Density of states near the Fermi level and substitution energy computed for fluorine-doped crystals

This file covers 19 fluorine-doped crystals. Their density of states near the Fermi level and substitution energy are results of calculations with PBE in the unnamed plane-wave code, not measured values.

| crystal | crystal structure | defect | DOS within 0.4 eV of the Fermi level (states/eV per atom) | substitution energy (eV) |
|---|---|---|---|---|
| LiInO | P4/mmm | F-doped, cell of 24 atoms | 0.1 | -2.05 |
| SrCa2Cu3O6 | Cmmm | F-doped, cell of 24 atoms | 0.2 | -1.39 |
| Ba2ZrNbO6 | P4/mmm | F-doped, cell of 40 atoms | 0.2 | 0.64 |
| Hf3TiC2N2 | P4mm | F-doped, cell of 32 atoms | 0.3 | -1.03 |
| Ba3Ti2TaO9 | P-3m1 | F-doped, cell of 30 atoms | 0.3 | -0.06 |
| HfTaC2 | R-3m | F-doped, cell of 28 atoms | 0.3 | -1.51 |
| Zr2Ta5C7 | R-3m | F-doped, cell of 42 atoms | 0.3 | -2.19 |
| Zr4Hf3N7 | C2/m | F-doped, cell of 28 atoms | 0.3 | 0.40 |
| HfWCN | P3m1 | F-doped, cell of 36 atoms | 0.3 | -0.52 |
| TaWO4 | P-42_1m | F-doped, cell of 24 atoms | 0.3 | 0.24 |
| CrMo7N8 | Cm | F-doped, cell of 32 atoms | 0.4 | -0.13 |
| NbMo2CN2 | P3m1 | F-doped, cell of 24 atoms | 0.4 | 0.59 |
| TiMo7N8 | P3m1 | F-doped, cell of 32 atoms | 0.4 | -0.15 |
| Ti3NbAl2C2 | P3m1 | F-doped, cell of 32 atoms | 0.4 | 0.00 |
| Ti4O5 | I4/m | F-doped, cell of 36 atoms | 0.4 | 1.37 |
| Hf3O | R-3c | F-doped, cell of 32 atoms | 0.5 | 2.21 |
| Zr6CN3 | R3 | F-doped, cell of 30 atoms | 0.5 | -0.41 |
| Zr3CN | R3c | F-doped, cell of 30 atoms | 0.6 | -2.31 |
| CuO | P4_2/mmc | F-doped, cell of 32 atoms | 0.6 | -0.52 |

Of the crystals listed, F-doped Hf3O has the highest substitution energy (2.21 eV) and F-doped Zr3CN the lowest (-2.31 eV). Within the present data, the substitution energy gives little indication of the density of states near the Fermi level. Defect energies are given for neutral defects, with atoms exchanged with the pure elements.